Each of the 8 crystals that contain antimony in the table was calculated with PBEsol in VASP, and the columns give the resulting entropy at 298 K, elastic constant C44 and maximum zone-centre phonon frequency without LO shift.

```
crystal   structure  entropy at 298 K (J/(K·mol of atoms))  C44 (GPa)  max. phonon at Γ, no LO shift (cm⁻¹)
In2SbAs         R3m                                  41.75      20.06                                   203
AlSb       wurtzite                                  33.56      22.56                                   319
AlGa2Sb3       P3m1                                  37.01      26.73                                   320
YAgSb2       P4/nmm                                  42.58      38.97                                   169
Ga3Sb2As      I-4m2                                  37.10      41.41                                   238
PtSb2          Pa-3                                  37.03      49.42                                   195
Ga4SbAs3      I-42m                                  34.77      49.88                                   257
CoSb      NiAs type                                  33.01     106.24                                   279
```

As a tendency, maximum zone-centre phonon frequency without LO shift and entropy at 298 K move in opposite directions across these crystals. AlGa2Sb3 has a higher maximum zone-centre phonon frequency without LO shift than CoSb (320 cm⁻¹ against 279 cm⁻¹), yet its entropy at 298 K is higher: 37.01 J/(K·mol of atoms) against 33.01 J/(K·mol of atoms). The entropy at 298 K ranges from 33.01 J/(K·mol of atoms) for CoSb to 42.58 J/(K·mol of atoms) for YAgSb2.